**Survey of mean nearest-neighbour distance, isotopically pure lattice thermal conductivity at 300 K and maximum zone-centre phonon frequency without LO shift across crystals that contain germanium**

Calculations with r2SCAN in the unnamed plane-wave code give the mean nearest-neighbour distance, isotopically pure lattice thermal conductivity at 300 K and maximum zone-centre phonon frequency without LO shift of 11 crystals that contain germanium. The table collects the results.

```
crystal             mean nearest-neighbour distance (Å)  lattice thermal conductivity at 300 K, single isotopes (W/(m K))  max. phonon at Γ, no LO shift (cm⁻¹)
CdAg2GeTe4 (I-42m)                                2.693                                                               1.2                                   220
Zr2TiGeO8 (I-4)                                   1.865                                                               6.1                                   789
ZnCu2GeSe4 (I-4)                                  2.406                                                               6.3                                   256
ZnCu2GeS4 (I-4)                                   2.274                                                               8.5                                   367
Hf3GeO8 (Pmmm)                                    2.011                                                              11.0                                   860
HfGeO4 (I4_1/a)                                   1.831                                                              12.8                                   800
ZrGeO4 (I4_1/a)                                   1.833                                                              13.6                                   794
Zn2SiGeSb4 (I-4)                                  2.614                                                              17.6                                   332
Ge5SnN8 (R-3m)                                    1.941                                                              34.3                                   828
BeGeAs2 (I-42d)                                   2.301                                                              47.5                                   543
Si4Ge (C2/m)                                      2.362                                                              64.4                                   505
```

On the whole, the mean nearest-neighbour distance is smaller where the maximum zone-centre phonon frequency without LO shift is higher. This is a tendency, not a law. Not every pair follows this. Hf3GeO8 has a maximum zone-centre phonon frequency without LO shift of 860 cm⁻¹, and ZrGeO4 one of 794 cm⁻¹. The mean nearest-neighbour distance of Hf3GeO8 is larger, however, at 2.011 Å compared with 1.833 Å. At the top of the range lies Hf3GeO8, with a maximum zone-centre phonon frequency without LO shift of 860 cm⁻¹. At the bottom lies CdAg2GeTe4, with 220 cm⁻¹.